### Density of states near the Fermi level and lattice parameter a of crystals of space group R3m

We calculated the density of states near the Fermi level and lattice parameter a of 10 crystals of space group R3m with PBE+D3(BJ), using the unnamed code, and list them in the table. Unlike the other columns, the mean atomic mass is not calculated but taken from the chemical formula.

| crystal | DOS within 0.2 eV of the Fermi level (states/eV per atom) | a (Å) | mean atomic mass (u) |
|---|---|---|---|
| TiGePTe2 | 0.44 | 3.593 | 81 |
| Hg2AsCl | 0.17 | 4.482 | 128 |
| Mg2HgGeO4 | 0.25 | 3.074 | 48 |
| ZnSiCS | 0.22 | 3.472 | 34 |
| Hg2AsBr | 0.14 | 4.496 | 139 |
| TaAsCl | 0.52 | 3.104 | 97 |
| Ga2Cu2TeSe3 | 0.46 | 3.872 | 79 |
| Hg2AsI | 0.08 | 4.525 | 151 |
| Li2Ga2TeSe3 | 0.51 | 3.698 | 65 |
| NbS2 | 0.86 | 3.304 | 52 |

The lattice parameter a and the density of states near the Fermi level largely run against each other: a larger lattice parameter a usually comes with a lower density of states near the Fermi level. Not every pair fits, however. Compared with ZnSiCS, Ga2Cu2TeSe3 has the larger lattice parameter a, 3.872 Å against 3.472 Å, and still its density of states near the Fermi level of 0.46 states/eV per atom is higher than the 0.22 states/eV per atom of ZnSiCS. Among these crystals, Hg2AsI has the lowest density of states near the Fermi level, 0.08 states/eV per atom, and NbS2 the highest, 0.86 states/eV per atom.

The calculations treat all candidates alike, but they do not show whether each can be made, and some of these crystals are purely hypothetical.